I ran PET-OMat-S calculations in UPET 0.3.1 for 9 crystals that contain iron, and the table gives the resulting shear modulus, longitudinal speed of sound, minimum optical phonon frequency and Poisson's ratio.

| crystal | structure | shear modulus (GPa) | longitudinal speed of sound (km/s) | min. optical phonon at Γ (cm⁻¹) | Poisson's ratio |
|---|---|---|---|---|---|
| MnFe2Co | P3m1 | 129.15 | 5.7 | 148 | 0.116 |
| Fe2Ni2Pt3Ir | Pmmm | 97.94 | 4.2 | 80 | 0.216 |
| Fe2CoNi5 | Pmmm | 95.31 | 5.9 | 154 | 0.269 |
| Mn2Fe2Co | C2/m | 77.90 | 5.8 | 145 | 0.308 |
| Fe3Ni2 | Fmmm | 60.34 | 5.4 | 92 | 0.336 |
| CaCdFe4O8 | R3m | 48.15 | 6.4 | 111 | 0.341 |
| Fe2RuBiO6 | R3 | 47.85 | 5.4 | 106 | 0.354 |
| AlFe4Pd2Bi | R3m | 33.23 | 4.1 | 75 | 0.362 |
| Sc2FeBiO6 | Cm | 23.58 | 4.5 | 68 | 0.308 |

There is a general tendency for the minimum optical phonon frequency to be higher in crystals whose longitudinal speed of sound is higher, with some departures. Compare CaCdFe4O8 with MnFe2Co. The longitudinal speed of sound is 6.4 km/s for CaCdFe4O8 and 5.7 km/s for MnFe2Co, so it is higher for CaCdFe4O8, yet the minimum optical phonon frequency of CaCdFe4O8, 111 cm⁻¹, is lower than the 148 cm⁻¹ of MnFe2Co. Of the crystals listed, Fe2CoNi5 has the highest minimum optical phonon frequency, at 154 cm⁻¹, while Sc2FeBiO6 has the lowest, at 68 cm⁻¹. The 3 crystals that contain cobalt have a mean minimum optical phonon frequency of 149 cm⁻¹, against 89 cm⁻¹ for the others.